**Computed ionisation energy, surface energy and minimum direct gap of selected films with (010) faces that contain oxygen**

The table below gives the ionisation energy, surface energy and minimum direct gap of 14 films with (010) faces that contain oxygen, which I calculated with PBEsol in SIESTA 5.4.2.

| crystal | crystal structure | film | ionisation energy (eV) | surface energy (J/m²) | minimum direct gap (eV) |
|---|---|---|---|---|---|
| SiO2(010) | Pna2_1 | 14.1 Å | 8.08 | 2.082 | 4.03 |
| SiGeO4(010) | Cmmm | 6.1 Å | 8.01 | 0.958 | 2.42 |
| YTaO4(010) | P2/c | 16.3 Å | 7.53 | 0.804 | 4.17 |
| HfSnO4(010) | Cmmm | 6.8 Å | 7.52 | 1.077 | 2.59 |
| ZrTiO4(010) | Pc | 5.0 Å | 7.51 | 0.927 | 3.25 |
| SiSe2O6(010) | P2_1/c | 6.5 Å | 7.35 | 1.014 | 2.34 |
| ZrHfO4(010) | Cmmm | 13.8 Å | 7.26 | 1.059 | 3.47 |
| MgZn3O4(010) | Cm | 6.5 Å | 5.71 | 1.355 | 2.00 |
| Ta2O5(010) | Pmmn | 13.0 Å | 5.39 | 0.834 | 1.86 |
| Mg2SiO4(010) | Pbam | 4.4 Å | 5.04 | 2.139 | 2.95 |
| BaHfAg2O4(010) | C2/m | 6.8 Å | 4.69 | 0.483 | 2.22 |
| Ti2N2O(010) | Cmc2_1 | 6.0 Å | 4.61 | 1.472 | 2.29 |
| MgSnO2(010) | P2_1/m | 3.6 Å | 4.60 | 0.835 | 1.71 |
| Mg3ZnO4(010) | C2/m | 6.0 Å | 4.53 | 2.298 | 1.59 |

The minimum direct gap is largest for YTaO4(010) and smallest for Mg3ZnO4(010). Crystals with a higher ionisation energy mostly have a larger minimum direct gap as well. SiGeO4(010) goes against this. Its ionisation energy is higher than that of ZrHfO4(010) (8.01 eV against 7.26 eV), yet its minimum direct gap is smaller (2.42 eV against 3.47 eV). Another case I noted: the ionisation energy of SiSe2O6(010) is higher than that of Mg2SiO4(010) (7.35 eV and 5.04 eV), while its minimum direct gap, at 2.34 eV, is smaller than the 2.95 eV I obtained for Mg2SiO4(010). Mean minimum direct gap: 2.06 eV for the 4 crystals that contain magnesium, 2.86 eV for the rest.